Table of minimum direct gap and mean nearest-neighbour distance for films that contain silicon

PBE calculations in VASP supply the minimum direct gap and mean nearest-neighbour distance for the 7 films that contain silicon of this table.

```
crystal	crystal structure	film	minimum direct gap (eV)	mean nearest-neighbour distance (Å)
LaSi(010)	Pnma	4.0 Å	0.423	2.694
TiSiC2(11-20)	P6_3mc	6.5 Å	0.845	1.875
ZnSiN2(11-20)	P3m1	6.1 Å	1.266	1.763
Si3GeO8(010)	Immm	9.1 Å	2.848	1.761
ZrSiO4(001)	I4_1/a	5.3 Å	4.069	1.742
LaTaSi2O8(100)	I-4m2	3.5 Å	1.717	1.734
SiO2(001)	P4_12_12	10.6 Å	3.677	1.600
```

Where the minimum direct gap is larger, the mean nearest-neighbour distance is usually smaller. One exception is Si3GeO8(010). It has a larger minimum direct gap than LaTaSi2O8(100), 2.848 eV against 1.717 eV, but a larger mean nearest-neighbour distance, 1.761 Å against 1.734 Å. The 4 crystals that contain oxygen have a mean minimum direct gap of 3.078 eV. The others average 0.845 eV.